# Distance to the site's neighbours and density of states near the Fermi level of point defects in crystals that contain arsenic

The table lists distance to the site's neighbours and density of states near the Fermi level for 8 point defects in crystals that contain arsenic. All values were calculated with r2SCAN in the unnamed plane-wave code.

| crystal | crystal structure | defect | mean distance to neighbours (Å) | DOS within 0.4 eV of the Fermi level (states/eV per atom) |
|---|---|---|---|---|
| BiAsSe | Pnma | Te-doped, cell of 24 atoms | 2.86 | 0.191 |
| Ta2AsP | Imm2 | Sn-doped, cell of 36 atoms | 2.70 | 0.224 |
| ThSc3As4 | Pm-3m | Ta-doped, cell of 32 atoms | 2.67 | 0.270 |
| Ga6InSb5As2 | R3m | 20% Se | 2.56 | 0.122 |
| SrPd2As2 | P4/mmm | Pt-doped, cell of 30 atoms | 2.55 | 0.354 |
| VCrAs2 | Pmc2_1 | 6.25% P | 2.54 | 0.739 |
| Nb4As3P | Cm | C-doped, cell of 48 atoms | 2.41 | 0.297 |
| CuAsS | Pnma | P-doped, cell of 24 atoms | 2.24 | 0.147 |

No clear link between the density of states near the Fermi level and the distance to the site's neighbours is seen here. VCrAs2 with 6.25% P has the highest density of states near the Fermi level in the table, at 0.739 states/eV per atom. Ga6InSb5As2 with 20% Se has the lowest, at 0.122 states/eV per atom.